**Data brief: density of states near the Fermi level and outward shift of the neighbours of point defects in crystals that contain carbon**

This brief records the density of states near the Fermi level and outward shift of the neighbours calculated for 13 point defects in crystals that contain carbon. All values came from PBEsol calculations run in GPAW.

| crystal | crystal structure | defect | DOS within 0.4 eV of the Fermi level (states/eV per atom) | mean outward shift of neighbours (Å) |
|---|---|---|---|---|
| Ge3C | R3m | Ge-on-C antisite, cell of 28 atoms | 0.16 | 0.322 |
| Si2GeC | Cm | Si-on-C antisite (site 3 of 3), cell of 24 atoms | 0.13 | 0.269 |
| SiGeC | P3m1 | Si-on-C antisite (next to 1 Ge and 3 Si), cell of 24 atoms | 0.19 | 0.243 |
| Si3GeSnC3 | P3m1 | Si-on-C antisite (site 3 of 3), cell of 32 atoms | 0.15 | 0.236 |
| Si2GeSnC2 | I-4m2 | Sn vacancy, cell of 29 atoms | 0.22 | 0.143 |
| Ta3NbSi4C8 | I-4m2 | Ta vacancy (site 2 of 2), cell of 31 atoms | 0.35 | 0.095 |
| ZrHf3C4 | Cmmm | Zr vacancy, cell of 31 atoms | 0.27 | 0.090 |
| Hf2TiC3 | P-3m1 | C vacancy (next to 6 Hf), cell of 23 atoms | 0.21 | 0.058 |
| Nb2SnC | P6_3/mmc | Nb vacancy, cell of 31 atoms | 0.52 | −0.024 |
| ScTaC2 | P6_3/mmc | Ta-on-Sc antisite, cell of 32 atoms | 0.29 | −0.060 |
| GaMo2C | P6_3/mmc | Mo vacancy, cell of 31 atoms | 0.54 | −0.101 |
| MoSi2C3 | P3m1 | C-on-Si antisite (site 1 of 4), cell of 48 atoms | 0.31 | −0.202 |
| Si5Ge2C | Pmm2 | Si vacancy (site 3 of 3), cell of 31 atoms | 0.20 | −0.241 |

The Mo vacancy in GaMo2C had the highest density of states near the Fermi level, at 0.54 states/eV per atom, and the Si-on-C antisite in Si2GeC the lowest, at 0.13 states/eV per atom. In general, the density of states near the Fermi level was lower where the outward shift of the neighbours was larger. The Ta vacancy in Ta3NbSi4C8 and the Si vacancy in Si5Ge2C went against this tendency. The Ta vacancy in Ta3NbSi4C8 had the larger outward shift of the neighbours (0.095 Å against −0.241 Å), yet its density of states near the Fermi level (0.35 states/eV per atom) was higher than that of the Si vacancy in Si5Ge2C (0.20 states/eV per atom). The mean density of states near the Fermi level was 0.17 states/eV per atom for the 6 crystals that contain germanium and 0.36 states/eV per atom for all other entries.